The table below lists the effective electron mass and minimum direct gap of 12 crystals that contain oxygen, calculated with PBE in SIESTA. Note the two steps: the structures were relaxed with PBEsol, and the properties were calculated afterwards with a different method.

| crystal | structure | electron mass (mₑ) | minimum direct gap (eV) |
|---|---|---|---|
| BaSr2Sn3O9 | P4/mmm | 0.17 | 1.64 |
| In8SiGeO16 | P-1 | 0.22 | 1.18 |
| Lu3AlO6 | Pm | 0.35 | 2.11 |
| SrMgO2 | Pnma | 0.36 | 3.13 |
| MgZnSiO4 | I2_12_12_1 | 0.37 | 3.66 |
| GaInCu2O4 | P-3m1 | 0.44 | 1.01 |
| SnSiO4 | P2 | 0.47 | 2.15 |
| LaLuSi2O7 | C2 | 0.56 | 4.82 |
| Hf2SnO6 | P-3m1 | 0.60 | 3.11 |
| BaSrHf2O6 | I-42m | 0.63 | 3.94 |
| LaYSc2O6 | R32 | 0.88 | 3.98 |
| ScAlSi2O7 | C2 | 1.96 | 4.71 |

On the whole, the minimum direct gap rises with the effective electron mass: where the effective electron mass is larger, the minimum direct gap is mostly larger too. One exception is GaInCu2O4, whose effective electron mass of 0.44 mₑ is larger than the 0.35 mₑ of Lu3AlO6, whilst its minimum direct gap, 1.01 eV, is smaller than 2.11 eV. The effective electron mass ranges from 0.17 mₑ for BaSr2Sn3O9 to 1.96 mₑ for ScAlSi2O7.